# Table of lattice parameter a and Young's modulus for crystals with the cubic Laves structure

Each of the 10 crystals with the cubic Laves structure below is given with its lattice parameter a and Young's modulus. These were calculated with PET-OMAD-S in UPET 0.3.1.

| crystal | a (Å) | Young's modulus (GPa) |
|---|---|---|
| NaBi2 | 9.26 | 22.58 |
| CsBi2 | 9.62 | 35.85 |
| MgAl2 | 7.64 | 43.16 |
| BaPd2 | 7.93 | 77.93 |
| LaAl2 | 8.03 | 80.93 |
| YAl2 | 7.80 | 134.04 |
| ScAl2 | 7.53 | 144.66 |
| MgPt2 | 7.40 | 196.99 |
| HfNi2 | 6.84 | 208.90 |
| NbW2 | 7.43 | 235.71 |

The Young's modulus is highest for NbW2 (235.71 GPa) and lowest for NaBi2 (22.58 GPa). The lattice parameter a and the Young's modulus tend to run opposite. A larger lattice parameter a usually comes with a lower Young's modulus. One exception is LaAl2 against MgAl2. LaAl2 has the larger lattice parameter a (8.03 Å against 7.64 Å), but its Young's modulus is higher: 80.93 GPa against 43.16 GPa. For lattice parameter a, MgAl2 and ScAl2 are close, at 7.64 Å and 7.53 Å. For Young's modulus they are far apart, at 43.16 GPa and 144.66 GPa. The series ScAl2 144.66 GPa, YAl2 134.04 GPa, LaAl2 80.93 GPa changes one element down a group. The Young's modulus decreases with every step.